# A table of density of states near the Fermi level, mean nearest-neighbour distance and formation energy for crystals of space group Cmmm

To get a feel for how such data can be read, we start from a table of 10 crystals of space group Cmmm. Their density of states near the Fermi level, mean nearest-neighbour distance and formation energy were calculated with PBEsol in GPAW. One column needs no calculation at all: the mean atomic mass comes straight from the formula of each crystal.

\begin{tabular}{lrrrr}
\hline
crystal & mean atomic mass (u) & DOS within 0.2 eV of the Fermi level (states/eV per atom) & mean nearest-neighbour distance (Å) & formation energy (eV/atom) \\
\hline
HfNbO4 & 55.9 & 0.486 & 2.0442 & -2.9939 \\
NbAlSe2O2 & 51.6 & 0.377 & 2.1250 & -1.4709 \\
Al4CoNiIr2 & 76.2 & 0.410 & 2.5062 & -0.7638 \\
NbWSe4 & 98.8 & 0.689 & 2.5006 & -0.3893 \\
AlAsS4 & 38.4 & 0.490 & 2.3760 & -0.2488 \\
TaAl2 & 78.3 & 0.460 & 2.7237 & -0.2201 \\
Al3Cu & 36.1 & 0.344 & 2.7228 & -0.0487 \\
Al3Ag & 47.2 & 0.354 & 2.8416 & -0.0286 \\
SrLa & 113.3 & 1.644 & 3.7228 & 0.1907 \\
TaCd2 & 135.3 & 0.404 & 2.8624 & 0.2044 \\
\hline
\end{tabular}

- Of all the crystals listed, SrLa has the largest mean nearest-neighbour distance (3.7228 Å) and HfNbO4 the smallest (2.0442 Å).
- The mean nearest-neighbour distance and the formation energy generally go up together here: where the mean nearest-neighbour distance is larger, the formation energy is usually higher too.
- We should not expect the rule to hold for every pair. For Al4CoNiIr2 and AlAsS4, the mean nearest-neighbour distance values are 2.5062 Å and 2.3760 Å, so Al4CoNiIr2 has the larger one, but the formation energy values are -0.7638 eV/atom and -0.2488 eV/atom, and the formation energy of Al4CoNiIr2 is lower.